### Elastic constant C44, elastic constant C11 and mean nearest-neighbour distance of crystals that contain bromine

The table lists elastic constant C44, elastic constant C11 and mean nearest-neighbour distance for 6 crystals that contain bromine. All values were calculated at the PBE+D3(BJ) level with SIESTA 5.4.2.

```
crystal,structure,C44 (GPa),C11 (GPa),mean nearest-neighbour distance (Å)
Li2CuBr3,P-3m1,19,64.3,2.6835
LiBr,rock salt,23,66.3,2.7052
KSr2AsBr2,P-6m2,14,46.0,3.1777
KBr,rock salt,5,44.6,3.2694
Rb3BrCl2,P-6m2,10,20.8,3.3330
Cs3BrCl2,P-6m2,9,17.1,3.5110
```

A higher elastic constant C11 mostly goes with a smaller mean nearest-neighbour distance. LiBr and Li2CuBr3 do not follow this tendency. The elastic constant C11 of LiBr is higher (66.3 GPa vs. 64.3 GPa), yet its mean nearest-neighbour distance is larger than that of Li2CuBr3 (2.7052 Å vs. 2.6835 Å). Among the crystals listed, mean nearest-neighbour distance is largest for Cs3BrCl2 and smallest for Li2CuBr3, with 3.5110 Å and 2.6835 Å respectively.